The table below lists the Poisson's ratio and elastic constant C11 of 12 crystals of space group P4/mmm that contain platinum, as calculated with PET-OMat-S in UPET.

```
crystal      Poisson's ratio  C11 (GPa)
Mn4Fe5Pt                0.34     240.83
Ga2PdPt                 0.43     153.01
La2ZnPt                 0.39      91.72
Fe2NiPt                 0.28     224.53
Al2CoPt                 0.38     184.64
Al6Ni3PtRu2             0.29     235.65
Mn2Co5Pt                0.20     368.92
FeCoNiPt                0.29     280.18
Fe3Ni2Pt                0.28     334.00
CoPt                    0.23     347.66
Fe5Ni2Pt3               0.28     352.68
ZnAl3Pt12               0.35     267.29
```

The extremes of the elastic constant C11 in this set are Mn2Co5Pt, at 368.92 GPa, and La2ZnPt, at 91.72 GPa, the former being the highest and the latter the lowest. A higher elastic constant C11 is usually accompanied by a lower Poisson's ratio in this table. Not every crystal fits. ZnAl3Pt12 has a higher elastic constant C11 than Fe2NiPt (267.29 GPa against 224.53 GPa), but a higher Poisson's ratio (0.35 against 0.28).